### Calculated density of states near the Fermi level and surface energy for films that contain platinum

Using GPAW 26.7.0 with PBE, the density of states near the Fermi level and surface energy were calculated for 17 films that contain platinum. The table shows the results.

| crystal | crystal structure | film | DOS within 0.2 eV of the Fermi level (states/eV per atom) | surface energy (J/m²) |
|---|---|---|---|---|
| ZnPt(110) | P4/mmm | 18.3 Å | 0.27 | 1.538 |
| PtSb(11-20) | NiAs type | 4.2 Å | 0.36 | 0.451 |
| Cu3Pt(111) | Cu3Au type | 8.6 Å | 0.37 | 1.375 |
| ZrPtSi2(100) | Pmn2_1 | 8.2 Å | 0.37 | 1.131 |
| AlCuPt(010) | Ima2 | 6.5 Å | 0.41 | 1.156 |
| ZnPtAs2(11-20) | R3m | 6.1 Å | 0.47 | 0.394 |
| AlNiPtAs(100) | Pmn2_1 | 7.4 Å | 0.50 | 1.174 |
| CoPtSi2(001) | P2_1 | 9.6 Å | 0.59 | 1.062 |
| AgPt(10-10) | R-3m | 6.5 Å | 0.62 | 1.308 |
| PtTeSe(11-20) | P3m1 | 7.8 Å | 0.68 | 0.773 |
| TiPtSiGe(100) | Pmn2_1 | 7.3 Å | 0.74 | 1.484 |
| CuPt(11-20) | WC type | 8.2 Å | 0.83 | 1.804 |
| Fe2NiPt(110) | Pmmm | 8.6 Å | 0.88 | 1.876 |
| CoPt(101) | P4/mmm | 6.5 Å | 1.12 | 1.692 |
| FeCo2Pt3(010) | C2/m | 3.8 Å | 1.14 | 2.056 |
| VPt2(010) | Immm | 5.7 Å | 1.50 | 2.645 |
| Pd3Pt2(010) | Immm | 7.9 Å | 2.03 | 1.650 |

On the whole, the density of states near the Fermi level is higher where the surface energy is higher. Against this tendency, ZnPt(110) has a higher surface energy than PtTeSe(11-20) (1.538 J/m² against 0.773 J/m²) and still a lower density of states near the Fermi level (0.27 states/eV per atom against 0.68 states/eV per atom). At the top of the range of surface energy is VPt2(010) with 2.645 J/m². At the bottom is ZnPtAs2(11-20) with 0.394 J/m².